Here we have 14 crystals of space group I4_1/amd. Their volume per atom and band gap were computed with PBE, using Quantum ESPRESSO.

```
crystal  volume per atom (Å³)  band gap (eV)
Cu2Te                   20.87          0.000
ScCd2                   22.00          0.000
CrB                      8.33          0.000
Mo2N                    12.08          0.000
SrSi2                   22.95          0.000
Rb                      95.67          0.000
ScAuSe2                 22.75          0.000
MgO2                    12.78          0.000
NaReS4                  29.25          0.483
TlReS4                  31.51          0.839
LaVO4                   15.50          3.022
ZrTiO4                  12.55          3.390
LaNO4                   12.70          3.456
ZrO2                    14.57          3.910
```

At one end of the volume per atom range we find Rb with 95.67 Å³, and at the other end CrB with 8.33 Å³. For these crystals, the band gap does not follow the volume per atom in any consistent way. With volumes per atom of 12.78 Å³ and 12.70 Å³, MgO2 and LaNO4 are almost alike in this respect, yet their band gaps differ clearly (0.000 eV and 3.456 eV).

The volumes here come from PBE, which usually makes them slightly larger than measured and the densities slightly too low.